The following table holds calculated distance to the site's neighbours and change in volume per atom for 8 iridium-doped crystals. We run all calculations with rVV10 in the unnamed code.

```
crystal	crystal structure	defect	mean distance to neighbours (Å)	change in volume (%)
SnSe2	CdI2 type	Ir-doped, cell of 27 atoms	2.549	-3.0
HfS2	CdI2 type	Ir-doped, cell of 27 atoms	2.478	-2.8
Ge2Sb2Te5	P-3m1	Ir-doped, cell of 36 atoms	2.761	-2.3
SnS2	R-3m	Ir-doped, cell of 36 atoms	2.420	-2.1
InSe	P-6m2	Ir-doped, cell of 32 atoms	2.474	-1.3
PtSe2	CdI2 type	Ir-doped, cell of 54 atoms	2.539	-0.4
MoSe2	P6_3/mmc	Ir-doped, cell of 24 atoms	2.590	0.4
WSe2	P6_3/mmc	Ir-doped, cell of 24 atoms	2.617	0.7
```

The table places Ir-doped Ge2Sb2Te5 at one end of the distance to the site's neighbours range, with 2.761 Å, and Ir-doped SnS2 at the other, with 2.420 Å. Sorting by distance to the site's neighbours does not bring the change in volume per atom values into any clear order. A nearly equal distance to the site's neighbours (2.549 Å for Ir-doped SnSe2, 2.539 Å for Ir-doped PtSe2) does not bring a similar change in volume per atom here, since the values are -3.0 % and -0.4 %.